Defect formation energy, maximum atomic spin moment and maximum gap near the Fermi level of nitrogen vacancies

The table below covers 6 nitrogen vacancies and gives the defect formation energy, maximum atomic spin moment and maximum gap near the Fermi level of each. PBEsol calculations in VASP 6.6.1 supply every value.

```
crystal	crystal structure	defect	defect formation energy (eV)	max. spin moment of an atom (μB)	max. gap near the Fermi level (eV)
ZnSiN2	P3m1	N vacancy (next to 1 Si), −0.75% biaxial strain in the (0001) plane, cell of 35 atoms	1.7	0.1	0.49
Si2GeN4	Cc	N vacancy (site 4 of 4), cell of 27 atoms	5.3	0.2	1.22
BN	Cmc2_1	N vacancy, −3% biaxial strain in the (10-10) plane, cell of 31 atoms	7.6	0.2	3.42
Mg3ZnSi4N8	P1	N vacancy (site 2 of 8), cell of 31 atoms	5.4	0.2	1.72
ScAl2In3N6	P3m1	N vacancy (site 6 of 6), cell of 35 atoms	1.5	0.1	1.41
GaAl3N4	Pm	N vacancy (site 1 of 4), cell of 31 atoms	5.5	0.2	2.55
```

The maximum gap near the Fermi level and the defect formation energy tend to rise together: a larger maximum gap near the Fermi level usually comes with a higher defect formation energy. The N vacancy in ScAl2In3N6 breaks the pattern relative to the N vacancy in ZnSiN2. Its maximum gap near the Fermi level is larger (1.41 eV against 0.49 eV), while its defect formation energy is lower (1.5 eV against 1.7 eV). The N vacancy in ScAl2In3N6 shows the lowest defect formation energy (1.5 eV), while the N vacancy in BN shows the highest (7.6 eV).

Neutral defects only: the energies count atoms as exchanged with the pure elements.